For 11 crystals that contain zirconium, the density and effective hole mass listed here come from calculations with r2SCAN+D3(BJ)-ATM, carried out in the unnamed plane-wave code.

```
crystal     structure  density (g/cm³)  hole mass (mₑ)
Zr2AuIrSn2        R3m             10.3           0.467
ZrHf3O8            P1              9.4           1.921
ZrHf2TiO8         R3m              8.3           0.745
Zr3HfO8            P1              7.1           1.925
ZrHfTiGeO8        I-4              7.0           1.820
Zr2SO3         Pmn2_1              6.1           1.247
BaZrAl2O6         R32              5.8           1.068
NaLaZr2O6        Amm2              5.2           1.467
Zr4S5O3            Pm              4.3           0.671
Ba3Zr2S7       I4/mmm              4.3           0.816
ZrSn3S8          R-3m              4.2           0.882
```

In this set of crystals, the density does not appear to depend in any clear way on the effective hole mass. ZrSn3S8 has the lowest density in the table (4.2 g/cm³), and Zr2AuIrSn2 the highest (10.3 g/cm³). The 4 crystals in the table that contain sulfur have a mean density of 4.7 g/cm³, compared with 7.6 g/cm³ for the rest.